On the electron affinity, minimum direct gap, ionisation energy and mean nearest-neighbour distance of films with (0001) faces

We consider here 12 films with (0001) faces, whose electron affinity, minimum direct gap, ionisation energy and mean nearest-neighbour distance were computed with r2SCAN in the unnamed code and are listed in the table that follows.

```
crystal        crystal structure    film  electron affinity (eV)  minimum direct gap (eV)  ionisation energy (eV)  mean nearest-neighbour distance (Å)
Sc2O3(0001)                 R-3c   7.2 Å                   3.318                      5.5                    8.72                                 2.03
SiO2(0001)                P3_221  10.9 Å                   4.208                      4.5                    8.69                                 1.59
SnO2(0001)                P3_221  12.5 Å                   5.475                      2.1                    7.58                                 1.95
LiNbO3(0001)                 R-3  18.9 Å                   2.574                      4.4                    7.01                                 1.92
TiZnO3(0001)                 R-3   9.2 Å                   3.027                      3.7                    6.63                                 1.89
GaInO3(0001)                 R-3  14.1 Å                   3.892                      2.4                    6.24                                 1.98
LaOF(0001)                  R-3m  13.4 Å                   1.319                      4.5                    5.79                                 2.45
Si3As3N(0001)             P6_3/m   5.7 Å                   4.351                      1.3                    5.56                                 2.06
MgGeO3(0001)                 R-3   4.6 Å                   1.200                      4.1                    5.14                                 1.89
MgTiO3(0001)                 R-3   9.4 Å                   1.648                      2.9                    4.49                                 1.85
InCu3O2(0001)               R-3m  13.0 Å                   3.971                      0.4                    4.38                                 1.93
Rb3As(0001)             P6_3/mmc   5.4 Å                   1.598                      0.5                    1.89                                 3.62
```

On the whole, crystals with a higher ionisation energy also have a larger minimum direct gap, though the tendency is not without exceptions. The tendency does not hold for SnO2(0001) and LaOF(0001). Although the ionisation energy of SnO2(0001) is higher (7.58 eV as against 5.79 eV), its minimum direct gap of 2.1 eV is smaller than the 4.5 eV of LaOF(0001). Of the crystals in the table, Sc2O3(0001) has the largest minimum direct gap, at 5.5 eV, and InCu3O2(0001) the smallest, at 0.4 eV.